## Films with (110) faces: minimum direct gap and electron affinity

The table below lists minimum direct gap and electron affinity for 12 films with (110) faces, calculated with PBE in GPAW.

| crystal | crystal structure | film | minimum direct gap (eV) | electron affinity (eV) |
|---|---|---|---|---|
| CdO(110) | zinc blende | 14.6 Å | 0.4 | 5.309 |
| ZnGeP2(110) | I-42d | 7.8 Å | 1.1 | 4.620 |
| Na2Te(110) | antifluorite | 12.9 Å | 2.1 | 2.660 |
| MgO(110) | rock salt | 15.0 Å | 2.1 | 2.518 |
| MgTe(110) | zinc blende | 16.1 Å | 2.5 | 3.360 |
| KI(110) | CsCl type | 15.4 Å | 3.0 | 1.984 |
| ZnSe(110) | zinc blende | 16.2 Å | 1.5 | 4.147 |
| BeSe(110) | zinc blende | 14.6 Å | 2.9 | 3.557 |
| Cs2ScInF6(110) | Fm-3m | 10.0 Å | 3.1 | 2.284 |
| GeSiC2(110) | I-42d | 7.9 Å, H-capped | 2.3 | 2.570 |
| In2Si2O7(110) | C2/m | 5.2 Å | 2.0 | 5.285 |
| K3Na2Cl5(110) | – | 11 Å, Na at the surface | 3.9 | 2.414 |

Minimum direct gap ranges from 0.4 eV for CdO(110) to 3.9 eV for K3Na2Cl5(110). Minimum direct gap and electron affinity run against each other here: a larger minimum direct gap mostly comes with a smaller electron affinity. Compare BeSe(110) with MgO(110): minimum direct gap 2.9 eV against 2.1 eV, so BeSe(110) has the larger minimum direct gap. Its electron affinity, 3.557 eV, is still larger than the 2.518 eV of MgO(110). Splitting the table, the 3 crystals that contain oxygen average 1.5 eV in minimum direct gap, against 2.5 eV for all others.